## Crystals of space group I-4m2 that contain sulfur, calculated lattice parameter a and band gap

The table below gives the lattice parameter a and band gap of 10 crystals of space group I-4m2 that contain sulfur, which I calculated with PBE+D3(BJ) in CP2K 2026.2. The mean atomic mass column comes from the formula alone, not from the calculations.

```
crystal     a (Å)  mean atomic mass (u)  band gap (eV)
Mg3SeS2     4.088                  36.0          2.775
Mg5TeSe2S2  4.250                  47.1          1.831
LaAlS3      3.974                  52.4          0.182
Zn3SeS2     3.880                  56.5          1.711
Zn2CdS3     3.903                  56.6          1.596
In2CuAsS2   4.106                  72.0          0.000
In2CuSbS2   4.254                  79.8          0.000
Cd3SeS2     4.217                  80.1          0.846
Hg3SeS2     4.264                 124.1          0.000
Hg5TeSe2S2  4.397                 135.3          0.000
```

I find a steady decrease in band gap as one element moves down its group: Zn3SeS2 1.711 eV, Cd3SeS2 0.846 eV, Hg3SeS2 0.000 eV. On the whole, the mean atomic mass falls as the band gap rises, though not for every pair.

Zn2CdS3 goes against this. Its band gap is larger than that of LaAlS3 (1.596 eV against 0.182 eV), yet its mean atomic mass is higher (56.6 u against 52.4 u). Cd3SeS2 and In2CuAsS2 likewise go against the tendency. Although Cd3SeS2 has the larger band gap of the two, at 0.846 eV versus 0.000 eV for In2CuAsS2, its mean atomic mass of 80.1 u is higher than that of In2CuAsS2, which is 72.0 u.